The 14 crystals that contain palladium in this table are compared by density of states near the Fermi level and Fermi velocity. The calculations used PBE and were run in FLEUR. All calculations used structures previously relaxed with PBEsol.

```
crystal    structure  DOS within 0.2 eV of the Fermi level (states/eV per atom)  mean Fermi velocity (×10⁵ m/s)
ZnPd          P4/mmm                                                      0.210                           11.54
Mg2ZnPd       P4/mmm                                                      0.309                           10.56
Au3Pd     Cu3Au type                                                      0.346                            9.19
GaAuPdSn        P3m1                                                      0.419                            8.95
PdPtBiSb        P3m1                                                      0.530                            7.24
PdSn            R-3m                                                      0.546                            6.89
InAu2Pd         Pmmm                                                      0.460                            6.48
PdPtTe2         Pmmm                                                      0.182                            5.26
Hf2Pd         I4/mmm                                                      0.600                            4.84
PdGeO2        P4/mmm                                                      0.383                            4.15
TiHgPd2      Heusler                                                      0.858                            3.53
Zr2NiPd       P4/mmm                                                      1.192                            3.51
CuPd3           Cmmm                                                      1.112                            3.32
TiPd2Ir      Heusler                                                      0.898                            2.77
```

The density of states near the Fermi level is highest for Zr2NiPd (1.192 states/eV per atom) and lowest for PdPtTe2 (0.182 states/eV per atom). Crystals with a higher density of states near the Fermi level tend to have a lower Fermi velocity. The tendency does not hold for GaAuPdSn and PdPtTe2. The density of states near the Fermi level of GaAuPdSn, 0.419 states/eV per atom, is higher than that of PdPtTe2, 0.182 states/eV per atom, but its Fermi velocity, 8.95 ×10⁵ m/s, is higher than the 5.26 ×10⁵ m/s of PdPtTe2.